None of the numbers in this table were measured. They are the band gap and ionisation energy of 9 films that contain cadmium, computed with LDA in GPAW. These calculations start from structures that had already been relaxed, using r2SCAN rather than the method applied here.

| crystal | crystal structure | film | band gap (eV) | ionisation energy (eV) |
|---|---|---|---|---|
| MgZn2CdS4(010) | Cm | 3.9 Å | 3.0 | 6.580 |
| Cd2TeSe(100) | Pmn2_1 | 8.9 Å | 1.4 | 5.794 |
| BeCdHgSe3(11-20) | P3m1 | 8.1 Å | 1.3 | 5.869 |
| Cd2HgTeS2(11-20) | P3m1 | 8.6 Å | 1.1 | 5.766 |
| CdHgS2(100) | Pca2_1 | 10.8 Å | 1.0 | 6.059 |
| CdHg4S5(100) | Imm2 | 6.2 Å | 0.9 | 5.828 |
| BaCdAsF(100) | P4/nmm | 8.8 Å | 0.8 | 3.707 |
| Cd2PCl(11-20) | P3m1 | 8.6 Å | 0.7 | 5.537 |
| CdSiTeC(11-20) | R3m | 5.8 Å | 0.7 | 5.434 |

Crystals with a higher ionisation energy tend to have a larger band gap as well. The tendency does not hold everywhere. Compared with Cd2TeSe(100), CdHgS2(100) has a higher ionisation energy (6.059 eV against 5.794 eV) but a smaller band gap (1.0 eV against 1.4 eV).